Defect formation energy and maximum gap near the Fermi level across lithium interstitials

Here are 13 lithium interstitials with their defect formation energy and maximum gap near the Fermi level. The values come from r2SCAN calculations run in VASP.

| crystal | crystal structure | defect | defect formation energy (eV) | max. gap near the Fermi level (eV) |
|---|---|---|---|---|
| YScSi2O7 | C2 | Li interstitial, cell of 34 atoms | 1.5 | 5.42 |
| Li3AsO4 | Pmn2_1 | Li interstitial, cell of 33 atoms | 1.3 | 4.86 |
| MgH2 | Pbcn | Li interstitial, cell of 25 atoms | 1.6 | 4.18 |
| Si3Ge3N8 | P3 | Li interstitial, cell of 29 atoms | 1.1 | 3.60 |
| Zr3TiO8 | I-42m | Li interstitial, cell of 25 atoms | 0.7 | 3.42 |
| LiGe2N3 | Cmc2_1 | Li interstitial, cell of 37 atoms | 2.3 | 3.37 |
| MgTe | wurtzite | Li interstitial, cell of 37 atoms | 1.0 | 2.21 |
| K6MgO4 | P6_3mc | Li interstitial, cell of 45 atoms | 1.3 | 2.17 |
| Ga3AsP2 | Cm | Li interstitial, cell of 37 atoms | 0.6 | 1.73 |
| B | R-3m | Li interstitial, cell of 49 atoms | 0.7 | 1.35 |
| LaGaSe2O | Pca2_1 | Li interstitial, cell of 41 atoms | -0.3 | 1.33 |
| Ca4Sb2O | I4/mmm | Li interstitial, cell of 36 atoms | 0.8 | 1.27 |
| BaLiAgGeSe4 | I-4 | Li interstitial, cell of 33 atoms | -0.1 | 1.09 |

Defect formation energy and maximum gap near the Fermi level tend to move together here. The crystals with a higher defect formation energy mostly show a larger maximum gap near the Fermi level. The Li interstitial in LiGe2N3 and the Li interstitial in Li3AsO4 go against this. The Li interstitial in LiGe2N3 has the higher defect formation energy of the two (2.3 eV against 1.3 eV), yet its maximum gap near the Fermi level is smaller: 3.37 eV against 4.86 eV. The Li interstitial in LiGe2N3 has the highest defect formation energy in the table at 2.3 eV, and the Li interstitial in LaGaSe2O the lowest at -0.3 eV. Defect energies are given for neutral defects, with atoms exchanged with the pure elements.